Band gap, lattice parameter b and lattice parameter a for a set of crystals of space group Cmmm that contain chlorine

The table lists the band gap, lattice parameter b and lattice parameter a of 7 crystals of space group Cmmm that contain chlorine, calculated with PBEsol in the unnamed code. Unlike the other columns, the mean atomic mass is fixed by the chemical formula. These results do not establish that each crystal can be made. Some of the structures exist only on paper.

```
crystal	mean atomic mass (u)	band gap (eV)	b (Å)	a (Å)
Li2MnCl4	30.1	1.609	10.270	7.22
Li2FeCl4	30.2	0.000	10.182	7.23
Li2NiCl4	30.6	0.992	10.053	7.17
Li2CoCl4	30.7	0.000	10.169	7.18
RbKAl2Cl8	38.5	3.629	9.029	9.03
Cs2InAgBr3Cl3	83.5	0.000	10.907	10.68
Cs2PtI2Cl2	112.2	1.419	11.813	9.54
```

Highest value of lattice parameter a: Cs2InAgBr3Cl3, 10.68 Å. Lowest value: Li2NiCl4, 7.17 Å. The mean atomic mass and the lattice parameter a tend to rise together. Li2NiCl4 and Li2MnCl4 run against this tendency. Li2NiCl4 has the higher mean atomic mass, 30.6 u against 30.1 u, but its lattice parameter a, 7.17 Å, is smaller than the 7.22 Å of Li2MnCl4. Another counterexample: the mean atomic mass is higher for Li2CoCl4 (30.7 u) than for Li2FeCl4 (30.2 u), whereas the lattice parameter a is smaller for Li2CoCl4 (7.18 Å) than for Li2FeCl4 (7.23 Å). Mean lattice parameter a: 7.20 Å for the 4 crystals that contain lithium, 9.75 Å for the rest.